The numbers in this table are calculated, not measured: mean nearest-neighbour distance and shear modulus for 11 crystals of three elements, from LDA runs in CP2K 2026.2.

| crystal | mean nearest-neighbour distance (Å) | shear modulus (GPa) |
|---|---|---|
| B2PN (P3m1) | 1.68 | 204.4 |
| Al3GaO6 (R3) | 1.86 | 144.0 |
| GeSn5C6 (P31m) | 2.06 | 115.1 |
| Sc2AlN3 (Immm) | 2.11 | 167.4 |
| Fe2SeS (Pmc2_1) | 2.16 | 86.2 |
| TlBiO3 (cubic perovskite) | 2.29 | 60.1 |
| In4Sb3P (Pmm2) | 2.67 | 24.5 |
| Cu3Ag3Sn2 (Pmm2) | 2.71 | 30.4 |
| Ge2SnSe3 (P3m1) | 2.71 | 32.5 |
| LaAsI6 (R3) | 2.89 | 6.1 |
| In2GeTe4 (R-3m) | 2.90 | 15.4 |

The shear modulus of B2PN is highest in the table at 204.4 GPa, while that of LaAsI6 is lowest at 6.1 GPa. Mean nearest-neighbour distance and shear modulus tend to move in opposite directions here: where the mean nearest-neighbour distance is larger, the shear modulus is mostly lower. Not every pair follows it. For Ge2SnSe3 the mean nearest-neighbour distance is 2.71 Å and for In4Sb3P it is 2.67 Å, but the shear modulus of Ge2SnSe3 (32.5 GPa) is higher than that of In4Sb3P (24.5 GPa).